I ran LDA calculations in CP2K 2026.2 for 7 crystals of space group P4/mmm that contain chlorine, and the table gives the resulting lattice parameter c and band gap.

| crystal | c (Å) | band gap (eV) |
|---|---|---|
| Cs2CdSnCl6 | 10.510 | 0.00 |
| Cs2CdCl2F2 | 8.631 | 3.19 |
| Rb2CdCl2F2 | 8.686 | 3.19 |
| Cs2GeSnCl6 | 10.557 | 0.00 |
| K2CdCl2F2 | 8.665 | 3.17 |
| Na2CdCl2F2 | 8.459 | 2.64 |
| YBi2ClO4 | 8.733 | 1.18 |

- In terms of lattice parameter c, Cs2GeSnCl6 was at the top with 10.557 Å and Na2CdCl2F2 at the bottom with 8.459 Å.
- There was a general tendency for a larger lattice parameter c to go with a smaller band gap.
- Rb2CdCl2F2 and Na2CdCl2F2 did not fit this. The lattice parameter c of Rb2CdCl2F2 was larger (8.686 Å against 8.459 Å), but its band gap was larger, 3.19 eV against 2.64 eV.
- Down one group, the lattice parameter c did not move consistently in one direction, as the series Na2CdCl2F2 8.459 Å, K2CdCl2F2 8.665 Å, Rb2CdCl2F2 8.686 Å, Cs2CdCl2F2 8.631 Å showed.
- Rb2CdCl2F2 and YBi2ClO4 had nearly the same lattice parameter c (8.686 Å and 8.733 Å) but clearly different band gap: 3.19 eV against 1.18 eV.